This table lists minimum direct gap, density and formation energy for 18 crystals that contain zinc, all calculated with r2SCAN in the unnamed plane-wave code.

```
crystal             structure  minimum direct gap (eV)  density (g/cm³)  formation energy (eV/atom)
CaZn5O6                  P3m1                    1.282             5.07                      −1.812
ZnMoO4                 I4_1/a                    2.283             5.55                      −1.902
KZnF3        cubic perovskite                    6.609             4.05                      −2.834
ZnIn2F4                I4/mmm                    2.942             5.25                      −2.072
MgZn3Se4                   Cm                    2.104             4.71                      −0.987
Sc3ZnGaCdO8               R3m                    3.289             5.02                      −2.819
ZnCu2SiS4              Pmn2_1                    1.787             4.04                      −0.697
Zn2CdTe2S                  Cm                    1.189             5.40                      −0.644
ZnSnS2                  P-4m2                    1.353             4.02                      −0.465
Zn2Cd2Te3Se              P3m1                    0.651             5.60                      −0.569
HfZn4SiO8                 I-4                    3.121             5.70                      −2.277
MgZn4CdO6                  Cm                    1.245             5.49                      −1.746
MgZnHgTe3                Imm2                    1.119             5.73                      −0.589
Mg2Zn2CdSe5             I-4m2                    1.985             4.51                      −1.064
Mg2ZnCd2Te5               R3m                    1.566             4.87                      −0.750
ZnGePbSe4                 I-4                    1.315             5.26                      −0.439
MgZnS2                   P3m1                    3.046             3.02                      −1.315
ZnSiAsP            I2_12_12_1                    1.490             4.11                      −0.335
```

- Crystals with a higher formation energy mostly have a smaller minimum direct gap.
- It doesn't hold for ZnCu2SiS4 compared with CaZn5O6. Its formation energy is higher (−0.697 eV/atom against −1.812 eV/atom), yet its minimum direct gap, at 1.787 eV, is larger than that of CaZn5O6, at 1.282 eV.
- Take the 5 crystals that contain oxygen: mean formation energy −2.111 eV/atom. The others: mean formation energy −0.982 eV/atom.
- The range of formation energy runs from −2.834 eV/atom for KZnF3 up to −0.335 eV/atom for ZnSiAsP.